SevenNet 0.13.0 calculations with SevenNet-l3i5+D3(BJ) gave the bulk modulus and elastic constant C33 of the 12 crystals of space group R3m that contain selenium tabulated below.

| crystal | bulk modulus (GPa) | C33 (GPa) |
|---|---|---|
| InBiTeSe2 | 45 | 55 |
| SnSb2Te2Se2 | 43 | 50 |
| Bi2TeSeS | 37 | 38 |
| AlSbTeSe2 | 36 | 45 |
| ZnHgSeS | 56 | 105 |
| Zn2Cd2TeSe2S | 52 | 90 |
| BiSbSe3 | 39 | 42 |
| ZnCdSe2 | 54 | 95 |
| MgZnSe2 | 53 | 86 |
| Mg4Cd3Se3S4 | 53 | 83 |
| BiSbTe2Se | 35 | 38 |
| ZnHgTeSe | 48 | 81 |

The bulk modulus is highest for ZnHgSeS and lowest for BiSbTe2Se, at 56 GPa and 35 GPa. Bulk modulus and elastic constant C33 tend to rise together: a higher bulk modulus mostly means a higher elastic constant C33. Mg4Cd3Se3S4 is an exception: its bulk modulus is higher than that of Zn2Cd2TeSe2S (53 GPa against 52 GPa), yet its elastic constant C33 is lower (83 GPa against 90 GPa). Averaged over the 4 crystals that contain antimony, the bulk modulus is 38 GPa. Over the others it is 50 GPa.